The table lists change in volume per atom and distance to the site's neighbours for 11 point defects in crystals that contain molybdenum. All values were calculated with CHGNet 0.3.0+D3(BJ) in the chgnet package.

<table>
<tr><th>crystal</th><th>crystal structure</th><th>defect</th><th>change in volume (%)</th><th>mean distance to neighbours (Å)</th></tr>
<tr><td>WMo3Se8</td><td>P-6m2</td><td>Sn-doped, cell of 36 atoms</td><td>1.8</td><td>2.6935</td></tr>
<tr><td>WMoO4</td><td>P-6m2</td><td>6.25% F, −1% biaxial strain in the (0001) plane</td><td>1.3</td><td>2.2377</td></tr>
<tr><td>MoTeS</td><td>P-3m1</td><td>25% I, −0.8% biaxial strain in the (0001) plane</td><td>0.8</td><td>2.7214</td></tr>
<tr><td>WMo3S8</td><td>Cm</td><td>4.17% Cl</td><td>0.7</td><td>2.4867</td></tr>
<tr><td>WMoS4</td><td>P-6m2</td><td>6.25% Cl</td><td>0.5</td><td>2.4888</td></tr>
<tr><td>MoSeS</td><td>R3m</td><td>6.25% Cl, −3% biaxial strain in the (0001) plane</td><td>0.4</td><td>2.4728</td></tr>
<tr><td>WMo3Se3S5</td><td>Pm</td><td>Re-doped, cell of 24 atoms</td><td>-0.3</td><td>2.4308</td></tr>
<tr><td>MoS2</td><td>P6_3/mmc</td><td>25% Cu</td><td>-0.4</td><td>2.3439</td></tr>
<tr><td>W3MoSeS7</td><td>P3m1</td><td>Sb-doped, cell of 48 atoms</td><td>-0.5</td><td>2.8145</td></tr>
<tr><td>Mo4Se5S3</td><td>Cm</td><td>10% P</td><td>-0.8</td><td>2.4228</td></tr>
<tr><td>Mo2Se3S</td><td>P3m1</td><td>Sb-doped, cell of 24 atoms</td><td>-1.1</td><td>2.7874</td></tr>
</table>

The largest change in volume per atom in the table is that of Sn-doped WMo3Se8, 1.8 %. The smallest is that of Sb-doped Mo2Se3S, -1.1 %. No clear tendency links the change in volume per atom to the distance to the site's neighbours in these data.